VASP calculations at the r2SCAN level gave the mean nearest-neighbour distance and formation energy of 18 crystals that contain copper shown in the table.

| crystal | structure | mean nearest-neighbour distance (Å) | formation energy (eV/atom) |
|---|---|---|---|
| AlInCu2O4 | P-3m1 | 1.9019 | −1.731 |
| CuF | wurtzite | 1.9098 | −1.104 |
| YCu3Bi2O6 | C2/m | 1.9495 | −1.496 |
| InCuO | P4_222 | 1.9858 | −0.508 |
| In5CuO8 | F-43m | 2.1264 | −1.623 |
| GaCuSiSe4 | Ama2 | 2.3134 | −0.496 |
| NiCuSe2 | P3m1 | 2.3361 | −0.201 |
| CuAgHgSnS4 | I-4 | 2.3782 | −0.351 |
| CdCu2SnTeSe3 | Amm2 | 2.4975 | −0.392 |
| FeNiCu5Pt | Amm2 | 2.5165 | −0.014 |
| Hf3Cu4As2 | P-62m | 2.5194 | −0.524 |
| Cu5Pt | C2/m | 2.5217 | −0.085 |
| Ta7Cu6 | R-3m | 2.5775 | 0.019 |
| Cu2AgPt | Pmm2 | 2.5872 | −0.017 |
| CdCu2GeTe4 | P1 | 2.5934 | −0.173 |
| In3Cu4Sn | Pmm2 | 2.6223 | 0.033 |
| In5Ni4Cu | P4/m | 2.6863 | −0.090 |
| Nb3Cu | Cu3Au type | 2.8574 | 0.151 |

For most crystals in the table, a higher formation energy corresponds to a larger mean nearest-neighbour distance. This does not hold for NiCuSe2 and Hf3Cu4As2: NiCuSe2 has the higher formation energy of the two, −0.201 eV/atom compared with −0.524 eV/atom, while its mean nearest-neighbour distance of 2.3361 Å is smaller than the 2.5194 Å of Hf3Cu4As2. FeNiCu5Pt and CdCu2GeTe4 also deviate from the trend: FeNiCu5Pt has the higher formation energy (−0.014 eV/atom against −0.173 eV/atom), but its mean nearest-neighbour distance is smaller (2.5165 Å against 2.5934 Å). The highest formation energy in the table is that of Nb3Cu, 0.151 eV/atom, and the lowest is that of AlInCu2O4, −1.731 eV/atom.